The table below lists the minimum optical phonon frequency and c-axis product of resistivity and mean free path of 8 crystals of the WC type, calculated with PBE in Quantum ESPRESSO 7.5.

<table>
<tr><th>crystal</th><th>min. optical phonon at Γ (cm⁻¹)</th><th>c-axis product of resistivity and mean free path (×10⁻¹⁶ Ω m²)</th></tr>
<tr><td>NbC</td><td>480.84</td><td>8.4</td></tr>
<tr><td>NbN</td><td>504.90</td><td>81.0</td></tr>
<tr><td>ZrHf</td><td>84.61</td><td>14.1</td></tr>
<tr><td>WC</td><td>570.50</td><td>29.7</td></tr>
<tr><td>NbP</td><td>324.61</td><td>33.0</td></tr>
<tr><td>MoN</td><td>479.56</td><td>4.7</td></tr>
<tr><td>MoP</td><td>393.12</td><td>9.1</td></tr>
<tr><td>MoSb</td><td>227.88</td><td>14.4</td></tr>
</table>

Sorting by minimum optical phonon frequency does not bring the c-axis product of resistivity and mean free path into any recognisable order. The minimum optical phonon frequency ranges from 84.61 cm⁻¹ for ZrHf to 570.50 cm⁻¹ for WC.